**Table of defect formation energy and gap between filled and empty levels for point defects in crystals that contain selenium**

For 7 point defects in crystals that contain selenium, the defect formation energy and gap between filled and empty levels were calculated with PBE in SIESTA. The results are listed in the table below.

```
crystal        crystal structure                                                    defect  defect formation energy (eV)  gap between filled and empty levels (eV)
LuYSe2F2                    R-3m                              Lu vacancy, cell of 23 atoms                         7.566                                     0.000
ZrSnSe2S2                      –                 S-on-Se antisite, sheet, cell of 36 atoms                        −0.205                                     0.096
GeSe2                          –                       Se vacancy, sheet, cell of 35 atoms                        −0.243                                     0.000
ScBi2SbTe4Se2                  –  Sb-on-Bi antisite (6-fold site), sheet, cell of 20 atoms                         0.296                                     0.903
Sn2SeS3                     Ima2       Sn vacancy (next to 4 S and 2 Se), cell of 23 atoms                         3.451                                     0.699
Y2SeO2                     P-3m1                               Y vacancy, cell of 29 atoms                        10.273                                     0.000
Ba3Se2S                    P-6m2                         Se interstitial, cell of 37 atoms                         0.414                                     1.861
```

In this set of crystals, gap between filled and empty levels and defect formation energy appear to be unrelated.

Defect energies are for neutral defects, with atoms exchanged with the pure elements.